This table covers 9 crystals that contain carbon. Their elastic constant C13 and density were obtained from calculations with SevenNet-0 in SevenNet.

```
crystal,C13 (GPa),density (g/cm³)
K5AuCS (R3m),0.07,2.2
La6MgInC2 (P4/mmm),38.58,5.7
Si5Ge2PbC4 (P3m1),53.47,4.9
Zr4CrC2N3 (I4/mmm),121.34,6.7
ZrInCN (P4/mmm),124.53,7.4
Hf8C5 (R-3m),128.24,12.5
Zr4HfC2N3 (I4/mmm),128.47,8.1
Zr2HfCN2 (I4mm),130.85,9.0
Hf6C5N (P-3m1),174.26,12.8
```

In most pairs of crystals, the one whose density is higher also has the higher elastic constant C13. La6MgInC2 has a higher density than Si5Ge2PbC4 (5.7 g/cm³ against 4.9 g/cm³), yet its elastic constant C13 is lower, at 38.58 GPa against 53.47 GPa. The elastic constant C13 is highest for Hf6C5N, with 174.26 GPa, and lowest for K5AuCS, with 0.07 GPa. A mean elastic constant C13 of 135.89 GPa applies to the 5 crystals that contain nitrogen, while the rest average 55.09 GPa.